The following table gathers 8 films that contain barium, together with their minimum direct gap and ionisation energy as calculated at the LAK level in VASP 6.6.1. All calculations start from structures that were relaxed with r2SCAN in a previous step.

```
crystal           crystal structure                     film  minimum direct gap (eV)  ionisation energy (eV)
Ba2TlPCl2(11-20)              P-6m2                    8.9 Å                    0.660                     2.9
BaCd2P2(10-11)                P-3m1                   10.3 Å                    1.664                     3.9
BaSrTe2(001)                      –  13 Å, Ba at the surface                    2.059                     4.2
BaO2(001)                    I4/mmm                   16.9 Å                    2.899                     4.7
BaGeO3(001)              P2_12_12_1                    6.4 Å                    4.255                     5.5
Ba2YNbO6(110)                 Fm-3m                    9.0 Å                    2.496                     5.6
BaCSNCl(010)                 P2_1/m                    9.3 Å                    4.643                     6.0
BaCl2(001)                     Pnma                    4.7 Å                    6.439                     8.2
```

There is a general tendency in the table for the ionisation energy to increase as the minimum direct gap increases. You can see an exception in BaO2(001) and Ba2YNbO6(110): BaO2(001) has the larger minimum direct gap of the two, 2.899 eV compared with 2.496 eV, and still its ionisation energy (4.7 eV) is lower than that of Ba2YNbO6(110) (5.6 eV). As for the minimum direct gap, the two ends of the range are marked by BaCl2(001) with 6.439 eV and by Ba2TlPCl2(11-20) with 0.660 eV.